The minimum direct gap and electron affinity shown here for 8 films with (10-10) faces were not measured but calculated, with HSE06 as implemented in VASP. Structural relaxation had been carried out separately, with PBE, prior to these calculations.

```
crystal	crystal structure	film	minimum direct gap (eV)	electron affinity (eV)
ScAl3O6(10-10)	P-3m1	10.9 Å	4.653	2.65
MgO(10-10)	P6_3/mmc	12.2 Å	4.491	1.89
Si(10-10)	R-3	3.4 Å, H-capped	3.571	2.39
AlP(10-10)	wurtzite	13.5 Å	2.690	3.66
NaS(10-10)	P-62m	17.7 Å	2.359	2.92
Cd2TeSe(10-10)	–	8 Å, Te at the surface	1.760	3.83
PbS(10-10)	P6_3mc	14.2 Å	1.122	4.02
InN(10-10)	wurtzite	9.3 Å	0.990	4.72
```

In most cases, a larger electron affinity was accompanied by a smaller minimum direct gap. This did not hold for ScAl3O6(10-10) and MgO(10-10). The electron affinity of ScAl3O6(10-10), 2.65 eV, exceeded that of MgO(10-10), 1.89 eV, but the minimum direct gap of ScAl3O6(10-10) was larger, at 4.653 eV against 4.491 eV. The largest electron affinity in the table was found for InN(10-10) (4.72 eV), the smallest for MgO(10-10) (1.89 eV).